Below are the volume per atom and Debye temperature of 18 crystals of the Cu3Au type, each calculated with PBE using VASP 6.6.1.

```
crystal  volume per atom (Å³)  elastic Debye temperature (K)
NbRu3                   14.74                          462.4
Co3Ag                   12.61                          413.1
Co3Cu                   11.18                          449.2
Pd3Ir                   14.99                          330.2
InCu3                   14.45                          275.3
YZr3                    24.88                          244.5
Pd3Ru                   14.87                          364.9
Ni3Sb                   13.03                          363.1
MnPd3                   15.07                          319.5
LuAl3                   18.42                          411.9
SrCa3                   45.17                          186.8
AgAu3                   17.85                          155.6
AlPt3                   15.02                          316.9
Co3Au                   12.69                          388.4
TiNi3                   11.75                          501.0
Fe3Ge                   12.03                          421.4
NbZn3                   15.29                          405.6
PtRu3                   14.19                          490.0
```

- The Debye temperature and the volume per atom tend to move in opposite directions in this table.
- LuAl3 and InCu3 do not fit the tendency. With 411.9 K against 275.3 K, LuAl3 has the higher Debye temperature, while its volume per atom of 18.42 Å³ is larger than the 14.45 Å³ of InCu3.
- I see a steady rise of the volume per atom in the series Co3Cu 11.18 Å³, Co3Ag 12.61 Å³, Co3Au 12.69 Å³, where one element moves down its group.
- Of all entries, SrCa3 shows the largest volume per atom, 45.17 Å³. At the other end is Co3Cu, with 11.18 Å³.